Ran 13 point defects in crystals that contain aluminium in the unnamed code with r2SCAN. The table lists the resulting maximum atomic spin moment and maximum gap near the Fermi level. Note on geometry. Relaxed earlier with PBEsol, a different method.

```
crystal      crystal structure                                                                 defect  max. spin moment of an atom (μB)  max. gap near the Fermi level (eV)
AlInBAs3                  Imm2                                      Al interstitial, cell of 31 atoms                             0.053                               0.285
Al2In3P5                  Imm2                              P vacancy (site 1 of 3), cell of 29 atoms                             0.103                               0.852
Al2In2AsP3                  Cm  As vacancy, +0.5% biaxial strain in the (001) plane, cell of 31 atoms                             0.105                               1.077
Cs2AlAgCl6               Fm-3m                                           Cs vacancy, cell of 39 atoms                             0.118                               2.849
AlIn2Cu3O6                C2/m                                             Zn-doped, cell of 36 atoms                             0.124                               1.116
AlGaInP3                    C2                             In vacancy (site 2 of 2), cell of 35 atoms                             0.197                               1.511
Al4Ga4As5P3                 Pm                             Al vacancy (site 4 of 4), cell of 31 atoms                             0.238                               1.215
AlGa2InO6                   Cm                                             Zn-doped, cell of 40 atoms                             0.256                               2.336
Al2GaInO6                   Cm                                             Hg-doped, cell of 40 atoms                             0.269                               2.311
AlN                   wurtzite                                                                4.17% C                             0.367                               3.552
ScAl2Ga3As6               P31m                                             Ti-doped, cell of 36 atoms                             0.593                               1.140
TaVAl2O8                    Cm                              O vacancy (site 7 of 8), cell of 35 atoms                             0.927                               2.022
LiAl10CuO16               P2/m                             Al vacancy (site 2 of 5), cell of 27 atoms                             1.012                               3.701
```

Most crystals here follow one pattern. The larger the maximum atomic spin moment, the larger the maximum gap near the Fermi level. A few break it. Not all pairs follow. For Ti-doped ScAl2Ga3As6, maximum atomic spin moment is 0.593 μB and maximum gap near the Fermi level is 1.140 eV. For the Cs vacancy in Cs2AlAgCl6, maximum atomic spin moment is 0.118 μB and maximum gap near the Fermi level is 2.849 eV. So the larger maximum atomic spin moment comes with the smaller maximum gap near the Fermi level here. Maximum gap near the Fermi level runs from 0.285 eV for the Al interstitial in AlInBAs3 up to 3.701 eV for the Al vacancy in LiAl10CuO16.